### Calculated density of states near the Fermi level and degree of spin polarisation near the Fermi level of crystals of space group P-3m1

The calculations cover 12 crystals of space group P-3m1. They were run with PBEsol in VASP. The table collects the resulting density of states near the Fermi level and degree of spin polarisation near the Fermi level.

```
crystal     DOS within 0.2 eV of the Fermi level (states/eV per atom)  degree of spin polarisation (%)
Pr2CN2O2                                                        1.701                           100.00
Ni2Pd                                                           1.669                            76.88
CrFeBi2                                                         1.298                            46.44
AlCo2                                                           1.099                            51.80
Co3Pd2                                                          1.010                            41.44
MnCo2CuGe2                                                      0.793                            18.25
Mn3Te2Se                                                        0.715                            39.39
Rb2ZnCoCl6                                                      0.688                            99.96
Sr2TiCrTe6                                                      0.577                            10.92
NbMnP2                                                          0.553                             5.03
CaMn2Te3                                                        0.409                            16.32
CrPtTe4                                                         0.302                            18.46
```

Crystals with a higher degree of spin polarisation near the Fermi level mostly have a higher density of states near the Fermi level as well. This is a tendency, not a strict rule. One exception is Rb2ZnCoCl6 against CrFeBi2. Rb2ZnCoCl6 has the higher degree of spin polarisation near the Fermi level (99.96 % against 46.44 %). Yet its density of states near the Fermi level is lower: 0.688 states/eV per atom against 1.298 states/eV per atom. Consider the 4 crystals that contain tellurium. Their density of states near the Fermi level averages 0.501 states/eV per atom. For all other crystals, the average is 1.101 states/eV per atom. Pr2CN2O2 has the highest density of states near the Fermi level here, 1.701 states/eV per atom. CrPtTe4 has the lowest, 0.302 states/eV per atom. Pr2CN2O2 and Rb2ZnCoCl6 have nearly the same degree of spin polarisation near the Fermi level: 100.00 % and 99.96 %. Their density of states near the Fermi level differs clearly: 1.701 states/eV per atom against 0.688 states/eV per atom.